### Calculated lattice parameter b and density of crystals of space group Pc that contain oxygen

The lattice parameter b and density of 7 crystals of space group Pc that contain oxygen are given in the table below. None of these values is measured: each was calculated with PBE in Quantum ESPRESSO.

```
crystal	b (Å)	density (g/cm³)
ZrHfO4	5.216	7.8
SiGeO4	7.155	2.9
ZrTiO4	4.998	5.0
Na2ZnSiO4	5.545	3.2
NaLiAl2O4	6.808	2.6
HfTiO4	4.995	7.2
TaAlO4	4.797	7.5
```

The density is highest for ZrHfO4, at 7.8 g/cm³, and lowest for NaLiAl2O4, at 2.6 g/cm³. On the whole, crystals with a higher density have a smaller lattice parameter b, although the pattern is not perfect. One exception concerns ZrHfO4 and HfTiO4. The density is higher for ZrHfO4 (7.8 g/cm³) than for HfTiO4 (7.2 g/cm³), while the lattice parameter b of ZrHfO4, at 5.216 Å, is larger than that of HfTiO4, at 4.995 Å.

PBE usually gives volumes slightly larger than measured ones, and so densities that are slightly too low.